### Crystals that contain silver compared by elastic constant C44, elastic constant C12, formation energy and elastic constant C11

The table lists elastic constant C44, elastic constant C12, formation energy and elastic constant C11 for 8 crystals that contain silver, all calculated at the PBEsol level with VASP.

| crystal | C44 (GPa) | C12 (GPa) | formation energy (eV/atom) | C11 (GPa) |
|---|---|---|---|---|
| AgPd2Sn2 (P3m1) | 30 | 106.8 | −0.3953 | 170 |
| Mg2AgAu (Heusler) | 59 | 75.5 | −0.4473 | 102 |
| NbAg3S4 (P-43m) | 9 | 11.5 | −0.4805 | 66 |
| Ag3Pd (P-6m2) | 32 | 117.3 | −0.0198 | 211 |
| ZnAg (P4/mmm) | 68 | 106.0 | −0.0597 | 126 |
| NaAgCl2 (P4/mmm) | 10 | 38.4 | −1.1289 | 56 |
| AgRu3 (Cu3Au type) | 144 | 203.1 | 0.6179 | 388 |
| AlAgTe2 (P-4m2) | 22 | 29.5 | −0.2689 | 77 |

Of all entries, AgRu3 has the highest formation energy (0.6179 eV/atom) and NaAgCl2 the lowest (−1.1289 eV/atom). Sorting by elastic constant C11 puts the crystals roughly, but not strictly, in order of rising formation energy. Compare AgPd2Sn2 with ZnAg. The elastic constant C11 of AgPd2Sn2 is 170 GPa, that of ZnAg 126 GPa, and yet the formation energy of AgPd2Sn2 (−0.3953 eV/atom) is lower than that of ZnAg (−0.0597 eV/atom).